### Films that contain selenium compared by band gap, electron affinity and ionisation energy

Listed here are 20 films that contain selenium together with their band gap, electron affinity and ionisation energy, each obtained from a PBEsol calculation in VASP.

```
crystal             crystal structure    film  band gap (eV)  electron affinity (eV)  ionisation energy (eV)
GeSnTeSe(110)                    P4mm   5.9 Å            0.8                    3.43                     4.2
Pb5Se4S(110)                   I4/mmm   6.1 Å            1.2                    3.23                     4.4
La2SeO2(11-20)                  P-3m1   4.0 Å            2.5                    2.02                     4.5
Pb3TeSe2(110)                    P2/m  11.4 Å            0.4                    4.23                     4.6
Tl3AsSe3(11-20)                   R3m   9.8 Å            1.0                    3.61                     4.7
Pb5Se2S3(11-20)                  R-3m   4.2 Å            1.6                    3.18                     4.8
Cu2SiSeS2(010)                   Imm2   5.5 Å            0.7                    4.20                     4.9
Cd4HgTe4Se(010)                  Imm2  11.4 Å            0.8                    4.41                     5.2
Cd2Hg2Te3Se(11-20)               P3m1  11.3 Å            0.8                    4.41                     5.2
In4CdP4Se(11-20)                  R3m   4.2 Å            1.7                    3.68                     5.4
Cd2TeSe(11-20)                    R3m   6.7 Å            1.4                    4.00                     5.4
Ga2SeS(100)                    Pmn2_1   5.6 Å            0.3                    5.10                     5.4
TaSeN(001)                     P2_1/c   5.6 Å            0.3                    5.34                     5.7
Cd5TeSeS3(11-20)                  R3m   4.2 Å            2.0                    3.73                     5.8
Cd5Se2S3(010)                      Cm   8.4 Å            1.5                    4.34                     5.9
Zn2BeSeS2(11-20)                 P3m1   7.5 Å            2.6                    3.29                     5.9
Zn3SeS2(100)                     Imm2   3.9 Å            2.7                    3.27                     6.0
Mg3HgSe2S2(11-20)                P3m1   8.3 Å            2.0                    4.05                     6.1
MgZnSeS(11-20)                   P3m1   6.0 Å            2.7                    3.38                     6.1
MgZnSe2(11-20)                    R3m   4.1 Å            2.7                    3.39                     6.1
```

With an electron affinity of 3.23 eV for Pb5Se4S(110) and 3.27 eV for Zn3SeS2(100), the two are close in this respect, whereas the band gap is 1.2 eV for Pb5Se4S(110) and 2.7 eV for Zn3SeS2(100). There is a broad tendency for the band gap to move opposite to the electron affinity, so that a larger electron affinity mostly comes with a smaller band gap. Compare Cd5TeSeS3(11-20) with Pb5Se4S(110). The former has the larger electron affinity, 3.73 eV against 3.23 eV, but its band gap is larger, 2.0 eV against 1.2 eV.